Results for crystals that contain cadmium: minimum direct gaps

The following table holds minimum direct gaps of 10 crystals that contain cadmium, as computed with PW91 in FLEUR MaX-R8.1. We take structures that were relaxed beforehand with PBE, not with the method of these calculations. Unlike the other columns, the mean atomic mass is read off the formula rather than computed.

```
crystal      structure  minimum direct gap (eV)  mean atomic mass (u)
Mg3Cd5Te8           Pm                      1.1                 103.5
MgCdTe2            R3m                      1.2                  98.0
CdSe2             Pa-3                      0.7                  90.1
CdS          NiAs type                      0.5                  72.2
BaCd2P2          P-3m1                      0.7                  84.8
ZnCdSeS           P3m1                      0.6                  72.2
Cd3HgSeS3         P3m1                      0.3                  89.1
Cs2CdF4         I4/mmm                      4.7                  64.9
Ga2CdO4         spinel                      1.7                  45.1
Mg2Cd2TeSe3         Cm                      1.0                  79.7
```

The minimum direct gap is largest for Cs2CdF4 (4.7 eV) and smallest for Cd3HgSeS3 (0.3 eV). We find no clear link between the minimum direct gap and the mean atomic mass for these crystals. Among these crystals, 3 contain sulfur. Their minimum direct gap averages 0.5 eV, while the rest average 1.6 eV.